### Entropy at 298 K, heat capacity at 300 K and minimum direct gap for a set of crystals with the antifluorite structure

The entropy at 298 K, heat capacity at 300 K and minimum direct gap of 9 crystals with the antifluorite structure are listed below. They were computed with Quantum ESPRESSO, using PBE.

```
crystal  entropy at 298 K (J/(K·mol of atoms))  isobaric heat capacity at 300 K (J/(K·mol of atoms))  minimum direct gap (eV)
Li2O                                      12.9                                                    18                    5.247
Li2S                                      20.3                                                    22                    4.244
Li2Se                                     25.7                                                    23                    3.388
Mg2Si                                     25.9                                                    23                    1.847
Li2Te                                     30.4                                                    23                    3.164
Ca2Si                                     32.4                                                    24                    0.558
Na2S                                      32.6                                                    24                    2.450
Rb2S                                      48.4                                                    25                    2.344
Rb2Te                                     56.8                                                    26                    2.068
```

In most cases, a larger minimum direct gap goes with a lower heat capacity at 300 K. Na2S does not fit the pattern when set beside Mg2Si. Its minimum direct gap is larger (2.450 eV against 1.847 eV). Its heat capacity at 300 K is higher (24 J/(K·mol of atoms) against 23 J/(K·mol of atoms)). Along Li2O 5.247 eV, Li2S 4.244 eV, Li2Se 3.388 eV, Li2Te 3.164 eV, one element is replaced by the next one down its group. Each step lowers the minimum direct gap.